### Density and mean nearest-neighbour distance across crystals of four elements

For 13 crystals of four elements we have calculated the density and mean nearest-neighbour distance with PBEsol, and the runs were done in VASP. The results are tabulated below. Unlike the other columns, the mean atomic mass is not a computed quantity but follows from the formula.

```
crystal      structure  mean atomic mass (u)  density (g/cm³)  mean nearest-neighbour distance (Å)
Ta3WSi4C8        I-4m2                    58              8.0                                1.956
Hg4Te2SeS           P1                   146              7.9                                2.651
Zr2TiTaSi4        Pmmm                    65              6.7                                2.623
ZrTi2TaSi4        Fmmm                    60              6.5                                2.632
Cu4SeSO2            P2                    50              5.8                                2.039
Ti2MoSnO8         Immm                    37              5.5                                1.980
Al2CuAgTe4          P1                    92              5.3                                2.572
K2SrSb2O7       I4/mmm                    43              5.1                                2.138
AlGa3SbAs3         R3m                    73              5.0                                2.490
Al2In2SbAs3       Fmm2                    79              4.9                                2.539
K3AuH4O4          Imm2                    32              4.1                                1.505
MgZnSi2N4         P3m1                    25              3.9                                1.782
CsSc2AsC          P4mm                    62              3.6                                2.564
```

Where the mean nearest-neighbour distance is larger, the mean atomic mass is mostly higher as well, though not in every case. Compare ZrTi2TaSi4 and Al2In2SbAs3. Although ZrTi2TaSi4 has the larger mean nearest-neighbour distance (2.632 Å, with 2.539 Å for Al2In2SbAs3), its mean atomic mass is lower, at 60 u against 79 u. For mean nearest-neighbour distance, the extremes are Hg4Te2SeS at 2.651 Å and K3AuH4O4 at 1.505 Å, the former being the largest and the latter the smallest in the set.